The minimum direct gaps of 15 crystals of space group P3m1 that contain sulfur are given below. These values come from calculations with PBEsol in GPAW. The mean atomic masses require no calculation. They are taken from the formulas.

```
crystal	mean atomic mass (u)	minimum direct gap (eV)
Zn2BeS3	39.3	2.741
ScCuS2	43.2	1.491
Mg2Zn3CdS6	45.8	1.725
Mg3TeSeS	51.9	1.415
BaBeS2	52.6	2.018
Zn6Cd2SeS7	57.5	1.266
Zn6CdHgS8	60.1	0.836
ZnBeHgS3	61.9	0.932
MgZn5Te3S3	69.2	0.429
Zn2CdSe2S	72.2	1.133
ZnCd3SeS3	72.2	0.662
Mg3HgTe2S2	74.1	0.533
Mg2Pb2SeS3	79.8	1.782
Hg2Pb2SeS3	123.8	0.276
GePb2Te2S	129.0	0.439
```

For Zn2BeS3 the minimum direct gap is 2.741 eV, the largest value in the table. For Hg2Pb2SeS3 it is 0.276 eV, the smallest value. There is a general trend between the minimum direct gap and the mean atomic mass. It is not strict, but a larger minimum direct gap mostly means a lower mean atomic mass. An example against the trend is Mg2Pb2SeS3 compared with Zn6CdHgS8. With 1.782 eV against 0.836 eV, Mg2Pb2SeS3 has the larger minimum direct gap. Its mean atomic mass, however, is higher: 79.8 u against 60.1 u. Split the table into two groups. The 3 crystals that contain beryllium have a mean minimum direct gap of 1.897 eV. The others have a mean of 0.999 eV.